Below you will find 14 crystals that contain nitrogen, together with their effective hole mass, effective electron mass and band gap. These numbers were calculated using VASP 6.6.1 and PBE. Before these calculations, the crystal structures were relaxed with a different method, PBEsol. Bear in mind that the mean atomic mass needs no calculation of this kind, since it comes straight from the formula.

```json
[
  {"crystal": "Hf5SiN8", "structure": "I-4", "hole mass (mₑ)": 1.43, "mean atomic mass (u)": 73.76, "electron mass (mₑ)": 2.0, "band gap (eV)": 1.82},
  {"crystal": "Al2Ga3InAs4N2", "structure": "Cm", "hole mass (mₑ)": 0.50, "mean atomic mass (u)": 58.80, "electron mass (mₑ)": 0.1, "band gap (eV)": 0.79},
  {"crystal": "Y3ScGa4In4N12", "structure": "P3m1", "hole mass (mₑ)": 0.71, "mean atomic mass (u)": 50.75, "electron mass (mₑ)": 0.2, "band gap (eV)": 1.28},
  {"crystal": "Ga2InN3", "structure": "Cmc2_1", "hole mass (mₑ)": 0.32, "mean atomic mass (u)": 49.38, "electron mass (mₑ)": 0.1, "band gap (eV)": 1.05},
  {"crystal": "Y2ScInN4", "structure": "Cm", "hole mass (mₑ)": 0.58, "mean atomic mass (u)": 49.20, "electron mass (mₑ)": 0.4, "band gap (eV)": 0.96},
  {"crystal": "Sc2GaIn2N5", "structure": "Cm", "hole mass (mₑ)": 0.48, "mean atomic mass (u)": 45.93, "electron mass (mₑ)": 0.2, "band gap (eV)": 1.71},
  {"crystal": "AlGa3In2N6", "structure": "P1", "hole mass (mₑ)": 0.42, "mean atomic mass (u)": 45.82, "electron mass (mₑ)": 0.2, "band gap (eV)": 1.38},
  {"crystal": "YSc2InN4", "structure": "I-4m2", "hole mass (mₑ)": 0.41, "mean atomic mass (u)": 43.71, "electron mass (mₑ)": 0.3, "band gap (eV)": 0.74},
  {"crystal": "HfSiGe4N8", "structure": "C2/m", "hole mass (mₑ)": 0.46, "mean atomic mass (u)": 43.51, "electron mass (mₑ)": 0.2, "band gap (eV)": 1.05},
  {"crystal": "InBN2", "structure": "R3m", "hole mass (mₑ)": 0.35, "mean atomic mass (u)": 38.41, "electron mass (mₑ)": 0.2, "band gap (eV)": 0.86},
  {"crystal": "YScAlN3", "structure": "I4mm", "hole mass (mₑ)": 0.40, "mean atomic mass (u)": 33.81, "electron mass (mₑ)": 0.2, "band gap (eV)": 0.36},
  {"crystal": "Sc3Al2InN6", "structure": "C2/m", "hole mass (mₑ)": 0.30, "mean atomic mass (u)": 32.31, "electron mass (mₑ)": 0.3, "band gap (eV)": 0.83},
  {"crystal": "YScAl4N6", "structure": "Cm", "hole mass (mₑ)": 1.49, "mean atomic mass (u)": 27.15, "electron mass (mₑ)": 0.8, "band gap (eV)": 2.63},
  {"crystal": "B6PN5", "structure": "P31m", "hole mass (mₑ)": 0.66, "mean atomic mass (u)": 13.82, "electron mass (mₑ)": 0.4, "band gap (eV)": 3.58}
]
```

Of the crystals in the table, YScAl4N6 has the largest effective hole mass, at 1.49 mₑ, and Sc3Al2InN6 has the smallest, at 0.30 mₑ. There is a tendency here: the larger the band gap, the larger the effective hole mass. It does not hold for every pair. Compare Ga2InN3 with Al2Ga3InAs4N2. Although Ga2InN3 has the larger band gap of the two (1.05 eV and 0.79 eV), its effective hole mass of 0.32 mₑ is smaller than the 0.50 mₑ of Al2Ga3InAs4N2. We see this again for AlGa3In2N6 and Y2ScInN4. Here AlGa3In2N6 has the larger band gap, 1.38 eV compared with 0.96 eV for Y2ScInN4. Even so, its effective hole mass is smaller, at 0.42 mₑ as opposed to 0.58 mₑ. The 9 crystals that contain indium have a mean effective hole mass of 0.45 mₑ, while the rest have a mean of 0.89 mₑ.

Band gaps calculated with PBE are usually smaller than measured ones.